Crystals that contain germanium: effective electron mass, band gap and effective hole mass

For 13 crystals that contain germanium, the effective electron mass, band gap and effective hole mass were calculated with GLLB-SC in GPAW 26.7.0 and are given in the table. All structures had been relaxed with rVV10 before the values were calculated. Mean atomic masses are taken from the chemical formula and are not results of the calculations.

```
crystal        structure  electron mass (mₑ)  band gap (eV)  mean atomic mass (u)  hole mass (mₑ)
Ge4SeS3              R3m                0.34            0.9                    58             0.4
Ge2Sn2TeS5          P2_1                0.96            1.9                    67             1.3
Ge3SnTeSe3            Pm                0.30            0.8                    88             0.4
Sc2Ge2Te5          P-3m1                0.53            1.3                    97             0.5
Sc2Ge2Se5          P-3m1                0.28            1.4                    70             0.4
Ge2Sn2Te3S3         P2_1                0.45            0.6                    86             0.7
Ge2TeSe           Pmc2_1                0.22            1.1                    88             0.5
Ge4Se3S              R3m                0.33            0.8                    70             0.2
GeBi3SbTe7          P3m1                0.14            0.7                   143             0.1
Sc2Ge2S5           P-3m1                0.41            1.7                    44             0.5
GeSnBi4Se8          C2/m                0.18            0.8                   119             0.2
Ge4Sn2Pb2SeS7         Cm                0.36            1.8                    78             0.8
GeSn3I8             R-3m                0.38            2.7                   120             0.9
```

The effective electron mass mostly increases along with the effective hole mass. This does not hold for Ge2TeSe and Ge4SeS3. The effective hole mass of Ge2TeSe is larger, 0.5 mₑ against 0.4 mₑ, while its effective electron mass is smaller, 0.22 mₑ against 0.34 mₑ. The effective hole mass does not change monotonically in the series Sc2Ge2S5 0.5 mₑ, Sc2Ge2Se5 0.4 mₑ, Sc2Ge2Te5 0.5 mₑ, although only one element is replaced down its group.